Here we compare 16 crystals that contain copper by their Poisson's ratio, volume per atom, density and transverse speed of sound. Every value comes from a PBEsol calculation in the unnamed plane-wave code.

```
crystal              Poisson's ratio  volume per atom (Å³)  density (g/cm³)  transverse speed of sound (km/s)
AlCuPd2 (Pmma)                 0.338                  13.4            9.371                             2.640
LiCuBrCl (P3m1)                0.388                  20.8            3.704                             1.564
NaCu2 (cubic Laves)            0.272                  15.0            5.536                             2.626
Sc3AlCu2 (P4/mmm)              0.284                  17.3            4.612                             3.164
Cd8Cu3Pt (Pm-3m)               0.442                  19.9            8.936                             1.019
Cs2InCuO2 (C2/m)               0.333                  30.3            4.354                             1.078
CaCuBi (Pnma)                  0.265                  23.0            7.513                             2.024
LiCuHgPbTe4 (I-4)              0.356                  31.5            6.513                             1.300
Al2CuAuS4 (I-4)                0.381                  19.2            4.790                             2.184
Cu2HgSnTeSeS2 (Cm)             0.350                  23.6            6.295                             1.838
CuAgIrRu (P3m1)                0.321                  14.0           13.806                             2.542
AlCu3 (Cu3Au type)             0.341                  12.0            7.542                             2.684
Ga2CuAgTe2Se2 (C2)             0.328                  25.5            5.898                             1.949
CuRh3 (P-6m2)                  0.318                  13.1           11.764                             2.991
InCuSe2 (P3m1)                 0.359                  24.0            5.813                             1.788
TiCu4Ag (F-43m)                0.305                  12.9            8.761                             2.845
```

Sort the crystals by volume per atom, and their transverse speeds of sound mostly run the other way. With a volume per atom of 25.5 Å³, Ga2CuAgTe2Se2 outranks Cd8Cu3Pt at 19.9 Å³. Its transverse speed of sound, however, comes out higher: 1.949 km/s for Ga2CuAgTe2Se2 against 1.019 km/s for Cd8Cu3Pt.

Sc3AlCu2 has the highest transverse speed of sound in the table, 3.164 km/s, while Cd8Cu3Pt has the lowest, 1.019 km/s. On average, the transverse speed of sound comes to 2.668 km/s for the 4 crystals that contain aluminium and to 1.964 km/s for the rest.